I ran r2SCAN calculations in VASP for 9 crystals of space group P2/m that contain sulfur, and the table collects the resulting band gaps. The geometries were relaxed beforehand, using PBE+D3(BJ). Unlike the other values, the mean atomic mass comes straight from the chemical formula.

| crystal | band gap (eV) | mean atomic mass (u) |
|---|---|---|
| Sb4Se3S3 | 0.25 | 82.01 |
| VPtS4 | 0.00 | 62.38 |
| ZrPtS4 | 0.77 | 69.09 |
| HfSeS | 0.72 | 96.51 |
| HfPtS4 | 0.87 | 83.64 |
| TiPtS4 | 0.45 | 61.86 |
| HfVS4 | 0.00 | 59.61 |
| ZrSnS4 | 0.00 | 56.36 |
| VSn3S8 | 0.00 | 55.30 |

- Crystals with a larger band gap mostly turn out to have a higher mean atomic mass as well.
- The tendency does not hold for ZrPtS4 compared with Sb4Se3S3. Although the band gap of ZrPtS4 is larger (0.77 eV against 0.25 eV), its mean atomic mass, 69.09 u, is lower than the 82.01 u of Sb4Se3S3.
- Consider TiPtS4 0.45 eV, ZrPtS4 0.77 eV, HfPtS4 0.87 eV. Each step swaps one element for the next one down its group, and each step brings a rise in band gap.